Below are volume per atom and density for 10 crystals that contain tellurium. They come from calculations with PBE+rVV10L, carried out in VASP. The mean atomic masses were worked out from the formulas alone.

```json
[
  {"crystal": "TiTeS (P3m1)", "volume per atom (Å³)": 23.2, "density (g/cm³)": 4.95, "mean atomic mass (u)": 69.2},
  {"crystal": "PbAs2Te2S2 (R-3m)", "volume per atom (Å³)": 25.9, "density (g/cm³)": 6.21, "mean atomic mass (u)": 96.6},
  {"crystal": "GeSb2Te2Se2 (R3m)", "volume per atom (Å³)": 28.5, "density (g/cm³)": 6.07, "mean atomic mass (u)": 104.2},
  {"crystal": "Sn2TeSe (Amm2)", "volume per atom (Å³)": 29.2, "density (g/cm³)": 6.31, "mean atomic mass (u)": 111.0},
  {"crystal": "HfTeS (P3m1)", "volume per atom (Å³)": 26.4, "density (g/cm³)": 7.09, "mean atomic mass (u)": 112.7},
  {"crystal": "RuTe2 (Pnnm)", "volume per atom (Å³)": 23.1, "density (g/cm³)": 8.52, "mean atomic mass (u)": 118.8},
  {"crystal": "WTeSe (P-3m1)", "volume per atom (Å³)": 23.2, "density (g/cm³)": 9.32, "mean atomic mass (u)": 130.1},
  {"crystal": "WTeSe (P3m1)", "volume per atom (Å³)": 23.1, "density (g/cm³)": 9.36, "mean atomic mass (u)": 130.1},
  {"crystal": "ReWTe2Se2 (P3m1)", "volume per atom (Å³)": 22.8, "density (g/cm³)": 9.53, "mean atomic mass (u)": 130.5},
  {"crystal": "Bi2SbTe3 (P3m1)", "volume per atom (Å³)": 34.0, "density (g/cm³)": 7.52, "mean atomic mass (u)": 153.8}
]
```

In most pairs of crystals, the one with the higher density also has the higher mean atomic mass. The tendency does not hold for WTeSe (P3m1) and Bi2SbTe3. Although WTeSe (P3m1) has the higher density, 9.36 g/cm³ compared with 7.52 g/cm³, its mean atomic mass of 130.1 u is lower than the 153.8 u of Bi2SbTe3. One might expect Bi2SbTe3 to be denser than WTeSe (P3m1), given its heavier atoms. It is less dense because its atoms take up more room: 34.0 Å³ per atom versus 23.1 Å³. With density being mean atomic mass over volume per atom, that is the full explanation. The 3 crystals that contain tungsten have a mean density of 9.40 g/cm³, the others one of 6.67 g/cm³. Of all entries, ReWTe2Se2 shows the highest density (9.53 g/cm³) and TiTeS the lowest (4.95 g/cm³).